### Substitution energy, maximum gap near the Fermi level, distance to the site's neighbours and change in volume per atom in a set of lanthanum-doped crystals

Calculations with HSE06 in the unnamed plane-wave code provide the substitution energy, maximum gap near the Fermi level, distance to the site's neighbours and change in volume per atom of 7 lanthanum-doped crystals, which are given in the table below.

| crystal | crystal structure | defect | substitution energy (eV) | max. gap near the Fermi level (eV) | mean distance to neighbours (Å) | change in volume (%) |
|---|---|---|---|---|---|---|
| LiNbO3 | R3c | La-doped, cell of 40 atoms | 4.8 | 2.18 | 2.34 | 4.8 |
| Sc2O3 | C2/m | La-doped, cell of 30 atoms | 1.9 | 5.34 | 2.38 | 4.4 |
| HfNb3O6 | R-3 | La-doped, cell of 40 atoms | 1.9 | 1.25 | 2.33 | 3.0 |
| YN | rock salt | La-doped, cell of 54 atoms | 1.5 | 1.08 | 2.52 | 1.0 |
| ScNbO4 | P2/c | La-doped, cell of 24 atoms | 0.7 | 5.13 | 2.38 | 4.7 |
| SrSc2O4 | Cmcm | La-doped, cell of 42 atoms | 0.0 | 4.17 | 2.47 | -0.1 |
| Y3TaO7 | Cmcm | La-doped, cell of 44 atoms | -0.1 | 5.24 | 2.54 | 1.1 |

On the whole, the crystals with the larger distance to the site's neighbours are those with the lower substitution energy. Not every pair follows this pattern. For La-doped LiNbO3 the distance to the site's neighbours is 2.34 Å and for La-doped HfNb3O6 it is 2.33 Å, so La-doped LiNbO3 has the larger distance to the site's neighbours, yet the substitution energy of La-doped LiNbO3, 4.8 eV, is higher than the 1.9 eV of La-doped HfNb3O6. Averaged over the 3 crystals that contain niobium, the substitution energy is 2.5 eV. For the remaining crystals the mean is 0.8 eV. The substitution energy ranges from -0.1 eV for La-doped Y3TaO7 to 4.8 eV for La-doped LiNbO3.

Here the defects are neutral, and the energies are for atoms exchanged with the pure elements.